Below are the Fermi velocity, density of states near the Fermi level and minimum optical phonon frequency for 13 crystals that contain lithium, calculated with PBE as implemented in CP2K. The mean atomic mass in the table is not a calculated result but follows directly from the formula.

```
crystal   structure  mean Fermi velocity (×10⁵ m/s)  mean atomic mass (u)  DOS within 0.2 eV of the Fermi level (states/eV per atom)  min. optical phonon at Γ (cm⁻¹)
LiAgSe       P4/mmm                            4.59                  64.6                                                      0.183                              -61
LiAl2Ir     Heusler                            7.68                  63.3                                                      0.397                              199
LiAu      NiAs type                            8.26                 102.0                                                      0.254                               76
Li2Pd        P6/mmm                            8.35                  40.1                                                      0.244                             -113
Li2AuGe       F-43m                            9.60                  70.9                                                      0.263                              123
LiGaAgPt      F-43m                            9.67                  94.9                                                      0.335                              124
LiGaAuPt      F-43m                            9.80                 117.2                                                      0.339                              113
Li2GaAu       F-43m                           10.38                  70.1                                                      0.298                              125
LiGaCdPt      F-43m                           10.58                  96.0                                                      0.304                              112
LiGaInPt      F-43m                           10.74                  96.6                                                      0.237                              104
LiIn2Pt     Heusler                           10.94                 107.9                                                      0.250                              102
LiAu2     CdI2 type                           11.82                 133.6                                                      0.261                               35
LiGaAg2     Heusler                           11.98                  73.1                                                      0.277                               92
```

Of all the entries, LiAl2Ir shows the highest minimum optical phonon frequency (199 cm⁻¹) and Li2Pd the lowest (-113 cm⁻¹). Crystals with a higher density of states near the Fermi level tend to have a higher minimum optical phonon frequency as well, though the trend is not strict. The trend breaks for LiAu2 relative to LiGaInPt, where a higher density of states near the Fermi level (0.261 states/eV per atom rather than 0.237 states/eV per atom) comes with a minimum optical phonon frequency that is lower, namely 35 cm⁻¹ rather than 104 cm⁻¹. As for the phonon table, the negative frequencies are imaginary ones written with a minus sign. Their presence means this form of the structure is not stable. Whether all of these crystals can actually be made is not something these calculations can answer, and some have so far existed only on paper.